## Maximum zone-centre phonon frequency without LO shift and effective hole mass computed for crystals of three elements

The table lists the maximum zone-centre phonon frequency without LO shift and effective hole mass of 11 crystals of three elements, as calculated with rev-vdW-DF2 in VASP.

| crystal | structure | max. phonon at Γ, no LO shift (cm⁻¹) | hole mass (mₑ) |
|---|---|---|---|
| MgGeO2 | P4/nmm | 728 | 1.153 |
| SnSeS | P6_3mc | 310 | 0.817 |
| MgSn3O4 | I4mm | 562 | 0.920 |
| HgSnS2 | R3m | 293 | 0.778 |
| Sn2AsBr | Pmn2_1 | 205 | 0.323 |
| Lu2Ge2O5 | P-3m1 | 487 | 1.820 |
| BiBrO | P4/nmm | 450 | 1.065 |
| CsLiSe | P4/nmm | 345 | 0.968 |
| MoSeS | P6_3mc | 430 | 0.862 |
| CdGeO2 | P4mm | 454 | 1.134 |
| HgPbS2 | R3m | 297 | 0.880 |

Among the crystals listed, the effective hole mass is largest for Lu2Ge2O5 at 1.820 mₑ and smallest for Sn2AsBr at 0.323 mₑ. The effective hole mass mostly increases along with the maximum zone-centre phonon frequency without LO shift. This does not hold for MgSn3O4 and BiBrO. The maximum zone-centre phonon frequency without LO shift of MgSn3O4 is higher, 562 cm⁻¹ against 450 cm⁻¹, while its effective hole mass is smaller, 0.920 mₑ against 1.065 mₑ. The 3 crystals that contain germanium have a mean effective hole mass of 1.369 mₑ, the others one of 0.827 mₑ.